## Results for crystals that contain cadmium: band gap, refractive index and density

This table gives computed band gap, refractive index and density for 8 crystals that contain cadmium. The calculations used r2SCAN as implemented in the unnamed code.

| crystal | structure | band gap (eV) | long-wavelength refractive index | density (g/cm³) |
|---|---|---|---|---|
| TaZnCdN3 | C2/m | 1.6 | 3.13 | 9.550 |
| MgCdTe2 | Pmc2_1 | 2.1 | 2.44 | 4.712 |
| Zn2CdC3N6 | C2/m | 2.6 | 2.09 | 4.406 |
| Cd4SeS3 | P-43m | 1.4 | 2.40 | 4.947 |
| MgCd2Se3 | Cc | 1.7 | 2.35 | 4.814 |
| MgBe4CdTe6 | P3 | 2.5 | 2.57 | 4.931 |
| MgCdS2 | Cm | 2.6 | 2.12 | 3.478 |
| GaCd2AgS4 | I-42m | 1.5 | 2.41 | 4.701 |

In most cases, the crystals with a higher density also have a higher refractive index. Compare Cd4SeS3 with MgCdTe2. The density is higher for Cd4SeS3 (4.947 g/cm³ against 4.712 g/cm³). The refractive index is lower for Cd4SeS3 (2.40 against 2.44). Among these crystals, the refractive index is highest for TaZnCdN3 (3.13). It is lowest for Zn2CdC3N6 (2.09).